Tellurium-doped crystals that contain sulfur, change in volume per atom and distance to the site's neighbours

For 10 tellurium-doped crystals that contain sulfur, we calculated the change in volume per atom and distance to the site's neighbours with SevenNet-0+D3(BJ), using SevenNet. The results are collected in the following table.

\begin{tabular}{lrrrr}
\hline
crystal & crystal structure & defect & change in volume (\%) & mean distance to neighbours (Å) \\
\hline
HfS2 & CdI2 type & Te-doped, cell of 27 atoms & 2.3 & 2.855 \\
Sn2SeS3 & P3m1 & Te-doped, cell of 24 atoms & 2.1 & 2.880 \\
GaIn3Se3S & P3m1 & Te-doped, cell of 32 atoms & 2.1 & 2.806 \\
WSeS & C2/m & Te-doped, cell of 24 atoms & 1.8 & 2.727 \\
TiSnSeS3 & P3m1 & Te-doped, cell of 24 atoms & 1.7 & 2.784 \\
ZrHfSe3S & P3m1 & Te-doped, cell of 24 atoms & 1.6 & 2.862 \\
Ga8Se5S3 & P3m1 & Te-doped, cell of 48 atoms & 1.6 & 2.623 \\
W2Se3S & P-6m2 & Te-doped, cell of 36 atoms & 1.1 & 2.724 \\
In2SeS & P-6m2 & Te-doped, cell of 32 atoms & 1.1 & 2.809 \\
SnS2 & CdI2 type & Te-doped, cell of 27 atoms & 0.6 & 2.864 \\
\hline
\end{tabular}

In this table, the distance to the site's neighbours and the change in volume per atom show no clear relation. Te-doped HfS2 has the largest change in volume per atom of all entries (2.3 %), while Te-doped SnS2 has the smallest (0.6 %). The distance to the site's neighbours is almost equal for Te-doped GaIn3Se3S (2.806 Å) and Te-doped In2SeS (2.809 Å). Their change in volume per atom differs clearly, with 2.1 % against 1.1 %.